# Computed lattice parameter b and lattice parameter a, crystals of space group Pmmm that contain rhodium

This page collects lattice parameter b and lattice parameter a for 7 crystals of space group Pmmm that contain rhodium. All values come from PBEsol calculations in the unnamed plane-wave code.

| crystal | b (Å) | a (Å) |
|---|---|---|
| RhIrWMo | 3.87 | 3.86 |
| MnInNiRh | 4.04 | 3.44 |
| MnGaNiRh | 3.87 | 3.30 |
| MnAlNiRh | 3.95 | 3.16 |
| MnZnNiRh | 4.03 | 3.05 |
| InFe3Rh4 | 4.27 | 3.04 |
| Al4CoNi2Rh | 5.76 | 2.88 |

Most crystals that have a larger lattice parameter b show a smaller lattice parameter a. One departure is seen for MnInNiRh, whose lattice parameter b of 4.04 Å is larger than the 3.95 Å of MnAlNiRh, while its lattice parameter a of 3.44 Å is larger than the 3.16 Å of MnAlNiRh. Of all crystals in the table, RhIrWMo has the largest lattice parameter a (3.86 Å) and Al4CoNi2Rh the smallest (2.88 Å).